This table covers 7 crystals of space group P4/mmm that contain oxygen. The columns give band gaps, calculated with PW91 using PySCF. Before these calculations, the structures had been relaxed with PBE. No calculation was needed for the mean atomic mass. The formula gives it.

| crystal | mean atomic mass (u) | band gap (eV) |
|---|---|---|
| LaLuAl2O6 | 46 | 3.092 |
| Ca2TiSnO6 | 34 | 1.760 |
| Ti2SnPbO6 | 52 | 1.261 |
| Sr2ScNbO6 | 41 | 0.769 |
| Sr2MnPtO6 | 52 | 0.000 |
| Sr2NbBiO6 | 57 | 0.000 |
| Sr2FePtO6 | 52 | 0.000 |

The 4 crystals that contain strontium have a mean band gap of 0.192 eV. The others average 2.038 eV. The mean atomic mass and the band gap tend to move in opposite directions. LaLuAl2O6 and Ca2TiSnO6 go against the tendency. The mean atomic mass is higher for LaLuAl2O6, at 46 u against 34 u. Its band gap is still larger, at 3.092 eV against 1.760 eV. The calculations say nothing about whether each crystal can be made. Some are only known on paper.